This table lists the formation energy and effective electron mass of 16 crystals of four elements. All values were calculated with PBEsol in VASP.

| crystal | structure | formation energy (eV/atom) | electron mass (mₑ) |
|---|---|---|---|
| InAg2BSe4 | I-4 | -0.2120 | 0.07 |
| AlCdAgTe3 | Cm | -0.3056 | 0.08 |
| Mg4Cd3Se3S4 | R3m | -1.0020 | 0.17 |
| Pb4TeSO10 | Cm | -1.2636 | 0.52 |
| Sc3Al3Ga2N8 | Pm | -1.3262 | 0.30 |
| Cs3Sn2PbBr9 | P-3m1 | -1.3727 | 0.12 |
| NaSn2BiO6 | P4/mmm | -1.5297 | 0.37 |
| MgAgPO4 | Cmcm | -2.0649 | 0.40 |
| YAl2Cu3O6 | C2/m | -2.1792 | 0.65 |
| Si2GeSnO8 | Immm | -2.2039 | 0.30 |
| LiZnPO4 | I-4 | -2.2119 | 0.53 |
| RbKCd2F6 | Fm-3m | -2.4203 | 0.43 |
| Mg4ZrGeO8 | C2/m | -2.7122 | 0.39 |
| Hf2SiGeO8 | Pm | -2.8643 | 0.47 |
| RbNaMg2F6 | P4/mmm | -3.2536 | 0.52 |
| LaYTa2O8 | P2 | -3.3427 | 1.68 |

In this set, InAg2BSe4 has the highest formation energy: -0.2120 eV/atom. LaYTa2O8 lies at the other end, with -3.3427 eV/atom. The formation energy and the effective electron mass tend to move in opposite directions in this table. A crystal with a higher formation energy will most often have a smaller effective electron mass. A few may break the pattern. The trend does not hold for every pair. Compare Pb4TeSO10 with Si2GeSnO8. The formation energy of Pb4TeSO10 is -1.2636 eV/atom, that of Si2GeSnO8 is -2.2039 eV/atom. But the effective electron mass of Pb4TeSO10 is larger, at 0.52 mₑ against 0.30 mₑ. Split the table in two. The 3 crystals that contain silver have a mean formation energy of -0.8608 eV/atom. The others have a mean of -2.1294 eV/atom.